Minimum direct gaps in a set of crystals of two elements

This table covers minimum direct gaps for 9 crystals of two elements. The numbers come from calculations. They were run in VASP with mBEEF. The crystal structures were relaxed beforehand with HSE06. The atomic mass values are not results of the calculations. They follow from the composition in the formula.

| crystal | structure | minimum direct gap (eV) | mean atomic mass (u) |
|---|---|---|---|
| Li2O | antifluorite | 6.54 | 9.96 |
| HfO2 | P2_1/c | 4.67 | 70.16 |
| ZrO2 | Pca2_1 | 4.61 | 41.07 |
| TeO2 | P4_12_12 | 3.37 | 53.20 |
| TiO2 | Pnma | 3.12 | 26.62 |
| ZnS | P6_3mc | 2.96 | 48.72 |
| In2S3 | Cc | 2.35 | 65.16 |
| ZnSe | R3m | 2.01 | 72.18 |
| ZnTe | P6_422 | 0.81 | 96.49 |

The top value of the minimum direct gap belongs to Li2O: 6.54 eV. The bottom value belongs to ZnTe: 0.81 eV. Compare the mean atomic mass with the minimum direct gap. Crystals with a higher mean atomic mass mostly have a smaller minimum direct gap. This is a tendency, not a rule. An exception is HfO2 compared with TiO2. Its mean atomic mass is higher: 70.16 u versus 26.62 u. Its minimum direct gap is larger: 4.67 eV versus 3.12 eV. Group the crystals by whether they contain oxygen. The 5 that do average 4.46 eV in minimum direct gap. The others average 2.03 eV.